Below are PBE values of density of states near the Fermi level and mean nearest-neighbour distance for 14 crystals of space group P-6m2, obtained with VASP. Unlike the other columns, the mean atomic mass is fixed by the formula alone.

| crystal | DOS within 0.2 eV of the Fermi level (states/eV per atom) | mean atomic mass (u) | mean nearest-neighbour distance (Å) |
|---|---|---|---|
| Mg2Zn2AgAu | 0.283 | 80.70 | 2.73 |
| TiNb3N4 | 0.352 | 47.83 | 2.21 |
| InAgAu3Bi | 0.364 | 170.43 | 2.88 |
| Zn6GaSb | 0.374 | 72.97 | 2.75 |
| ZnCdSi | 0.404 | 68.62 | 2.62 |
| Fe3W3Sn2 | 0.489 | 119.56 | 2.63 |
| Pd2TeSe | 0.550 | 104.85 | 2.74 |
| Ta2NbC3 | 0.836 | 81.81 | 2.27 |
| Co5Cu | 0.875 | 59.70 | 2.46 |
| YRu3SiSn | 0.925 | 89.82 | 2.64 |
| FeCo9 | 0.950 | 58.62 | 2.47 |
| Co3Mo | 1.091 | 68.19 | 2.50 |
| Mn6AlSn | 1.139 | 59.42 | 2.53 |
| LiCe2ZnIn2 | 1.810 | 97.03 | 2.89 |

No clear trend links the density of states near the Fermi level to the mean atomic mass for these crystals. The density of states near the Fermi level ranges from 0.283 states/eV per atom for Mg2Zn2AgAu to 1.810 states/eV per atom for LiCe2ZnIn2.